Calculated effective electron mass and minimum direct gap of crystals that contain yttrium

Listed here are 10 crystals that contain yttrium with their effective electron mass and minimum direct gap, calculated at the PBE level using FLEUR MaX-R8.1. Before these calculations, I relaxed the crystal structures with PBEsol. I obtained the mean atomic mass from the formula, not from the calculations.

| crystal | electron mass (mₑ) | minimum direct gap (eV) | mean atomic mass (u) |
|---|---|---|---|
| Y2Ga3N5 (Immm) | 0.1 | 0.366 | 45.7 |
| YSc2InN4 (I4/mmm) | 0.3 | 0.678 | 43.7 |
| YBi2O4F (P4/mmm) | 0.3 | 1.427 | 73.7 |
| Y2InN3 (Immm) | 0.4 | 1.642 | 55.8 |
| YScInN3 (P3m1) | 0.5 | 2.042 | 48.5 |
| Li2YInO4 (I-4m2) | 0.4 | 3.093 | 35.2 |
| YAlO3 (P3m1) | 0.4 | 3.150 | 32.8 |
| LaYSc2O6 (I-42m) | 1.0 | 3.324 | 41.4 |
| LuYAl2O6 (P4/mmm) | 0.5 | 3.653 | 41.4 |
| YAlO3 (I4/mcm) | 0.6 | 3.713 | 32.8 |

The minimum direct gap is largest for YAlO3 (I4/mcm) and smallest for Y2Ga3N5, with values of 3.713 eV and 0.366 eV. Where one crystal has a larger minimum direct gap than another, its effective electron mass is in most cases larger too. YAlO3 (P3m1) does not fit this tendency: its minimum direct gap is larger than that of YScInN3 (3.150 eV against 2.042 eV), yet its effective electron mass is smaller (0.4 mₑ against 0.5 mₑ).